The following table gives calculated band gaps for 8 crystals that contain sulfur. The calculations used PBE+D3(BJ) and were carried out with VASP 6.6.1. The column of mean atomic mass is computed from composition, not from the calculations.

| crystal | mean atomic mass (u) | band gap (eV) |
|---|---|---|
| Hf5Se6S4 (P1) | 100 | 0.92 |
| PbS (Cmcm) | 120 | 1.22 |
| Sn5Se4S6 (P1) | 73 | 0.89 |
| PbS (R-3m) | 120 | 0.00 |
| PCS4 (P6/mmm) | 29 | 0.00 |
| S3O (P6_3/mmc) | 28 | 0.00 |
| PH12C6SN3 (R3m) | 8 | 4.19 |
| WS2 (P2_1) | 83 | 0.00 |

No systematic connection between the mean atomic mass and the band gap is apparent in these data.

With PBE+D3(BJ), calculated band gaps tend to be smaller than the measured values.